The table below lists the volume per atom and lattice parameter c of 7 crystals of space group Pmm2 that contain selenium, all calculated with PBEsol in CP2K.

\begin{tabular}{lrr}
\hline
crystal & volume per atom (Å³) & c (Å) \\
\hline
CsScTeSe & 42.8 & 8.46 \\
SnPb3TeSe2S & 29.6 & 8.72 \\
CsBiTeSe & 50.3 & 8.73 \\
CsGaTeSe & 38.2 & 8.65 \\
Ge3SnTeSe2S & 24.6 & 8.38 \\
ZrHfSe2O2 & 19.6 & 7.59 \\
Ru2AsSe & 16.5 & 6.51 \\
\hline
\end{tabular}

The largest volume per atom belongs to CsBiTeSe, with 50.3 Å³, and the smallest volume per atom to Ru2AsSe, with 16.5 Å³. If you sort by volume per atom, you will see the lattice parameter c climb along with it for most of the crystals, though not for every one. Take CsScTeSe (volume per atom 42.8 Å³, lattice parameter c 8.46 Å) and SnPb3TeSe2S (volume per atom 29.6 Å³, lattice parameter c 8.72 Å). The first has the larger volume per atom, but its lattice parameter c is smaller, which goes against the trend. Averaged over the 3 crystals that contain caesium, the volume per atom is 43.8 Å³, compared with 22.6 Å³ for the remaining ones.

These results do not show whether all the crystals here can be made. Some of them exist only on paper.